## Tungsten vacancies in crystals that contain sulfur: outward shift of the neighbours and maximum shift of a host atom

The table lists the outward shift of the neighbours and maximum shift of a host atom of 7 tungsten vacancies in crystals that contain sulfur, calculated with r2SCAN+D3(BJ) in VASP.

```
crystal    crystal structure                                              defect  mean outward shift of neighbours (Å)  max. shift of a host atom (Å)
TaW3S8                  Pmm2           W vacancy (site 3 of 3), cell of 23 atoms                                  0.04                            0.1
NbWS4                  P-6m2                         W vacancy, cell of 23 atoms                                  0.06                            0.1
W2Mo2SeS7               P3m1  W vacancy (next to 3 S and 3 Se), cell of 35 atoms                                 −0.01                            0.1
TaWSeS3                 P3m1                         W vacancy, cell of 23 atoms                                  0.03                            0.1
ZrWSeS3                 P3m1                         W vacancy, cell of 23 atoms                                  0.07                            0.2
WSeS                   P-3m1           W vacancy (next to 6 S), cell of 35 atoms                                  0.04                            0.3
W2Se3S                Pmn2_1  W vacancy (next to 3 S and 3 Se), cell of 23 atoms                                  0.03                            0.4
```

The outward shift of the neighbours ranges from −0.01 Å for the W vacancy in W2Mo2SeS7 to 0.07 Å for the W vacancy in ZrWSeS3. For these crystals, the outward shift of the neighbours and the maximum shift of a host atom appear unrelated.